Effective hole mass, band gap and effective electron mass computed for a set of single layers

What follows are 11 single layers with their effective hole mass, band gap and effective electron mass. Every value comes from our own r2SCAN+D4 calculations in VASP.

```
crystal,hole mass (mₑ),band gap (eV),electron mass (mₑ)
Cs2O,4.89,0.9,0.666
GaInS2,3.49,2.4,0.229
Rb2O,3.15,0.5,0.627
GaSe,2.90,2.5,0.167
Na2O,1.32,1.3,0.645
Sb2S3,0.79,0.9,0.167
AlSe,0.75,1.9,0.348
BiTeI,0.75,1.9,0.206
Sb2TeSe2,0.64,1.0,0.117
Sb2AsPS8,0.25,1.2,0.537
Tl2O,0.25,1.2,0.141
```

The band gap ranges from 0.5 eV for Rb2O up to 2.5 eV for GaSe. We see no clear connection between the band gap and the effective electron mass in these crystals. Averaged over the 4 crystals that contain oxygen, the band gap is 1.0 eV, compared with 1.7 eV for the remaining ones.